Computed electron affinity, ionisation energy and minimum direct gap of films that contain magnesium

Below are electron affinity, ionisation energy and minimum direct gap for 13 films that contain magnesium. Every value comes from PBEsol calculations done in GPAW. Relaxation of the structures was done separately, with PBE, ahead of these runs.

| crystal | crystal structure | film | electron affinity (eV) | ionisation energy (eV) | minimum direct gap (eV) |
|---|---|---|---|---|---|
| MgZnF4(100) | Cmmm | 10.1 Å | 4.72 | 8.752 | 4.234 |
| MgTaNbO6(100) | P4_2nm | 7.2 Å | 5.43 | 7.987 | 2.583 |
| MgC2(001) | I4/mmm | 14.1 Å | 4.51 | 6.788 | 2.487 |
| MgGeO3(0001) | R-3 | 9.3 Å | 2.19 | 5.847 | 3.766 |
| Mg3TeSeS(11-20) | P3m1 | 6.4 Å | 3.41 | 5.690 | 2.333 |
| MgCd2Te2Se(11-20) | P3m1 | 9.1 Å | 4.13 | 5.643 | 1.512 |
| MgS(001) | rock salt | 10.4 Å | 2.76 | 5.626 | 3.161 |
| MgBeO2(11-20) | P3m1 | 7.6 Å | 1.98 | 5.383 | 3.419 |
| MgSe(110) | rock salt | 7.8 Å | 4.09 | 5.278 | 1.186 |
| MgSnN2(11-20) | P3m1 | 8.6 Å | 4.93 | 5.112 | 0.188 |
| MgO(110) | rock salt | 10.5 Å | 2.74 | 4.744 | 2.000 |
| LiMgP(10-10) | P-62m | 5.7 Å | 3.64 | 3.941 | 0.384 |
| Mg4SiGe(11-20) | R-3m | 9.0 Å | 3.45 | 3.865 | 0.411 |

Crystals with a higher ionisation energy tend to have a larger minimum direct gap as well, though not in every case. Not every pair follows the tendency. The ionisation energy of MgC2(001) is higher than that of MgBeO2(11-20) (6.788 eV versus 5.383 eV), while its minimum direct gap of 2.487 eV is smaller than the 3.419 eV of MgBeO2(11-20). Mean minimum direct gap: 2.942 eV for the 4 crystals that contain oxygen, 1.766 eV for all others. Similar ionisation energy does not mean similar minimum direct gap here. MgCd2Te2Se(11-20) (5.643 eV) and MgS(001) (5.626 eV) reach 1.512 eV and 3.161 eV respectively.